**Log entry: effective hole mass and density of crystals that contain aluminium**

For 10 crystals that contain aluminium we now have effective hole mass and density, calculated at the PBEsol level in Quantum ESPRESSO. They are all in the table.

| crystal | structure | hole mass (mₑ) | density (g/cm³) |
|---|---|---|---|
| Al4SbAs2P | P-42m | 0.22 | 3.597 |
| Al5InAs6 | P3m1 | 0.24 | 4.079 |
| Al3InN4 | Cm | 0.61 | 4.497 |
| YAl5N6 | P2/m | 0.51 | 4.537 |
| ScAl2GaO6 | R3 | 1.64 | 4.637 |
| Al2Ga4SbAs4P | C2 | 0.12 | 4.681 |
| Y2ScAlO6 | R3 | 1.73 | 4.801 |
| Ga3AlAs4 | P3m1 | 0.12 | 4.891 |
| Al2GaInN4 | P-42m | 0.48 | 5.173 |
| Al2In5N7 | C2 | 0.21 | 6.244 |

The density of Al2In5N7 is highest in the table at 6.244 g/cm³, while that of Al4SbAs2P is lowest at 3.597 g/cm³. We see no clear connection between effective hole mass and density for these crystals.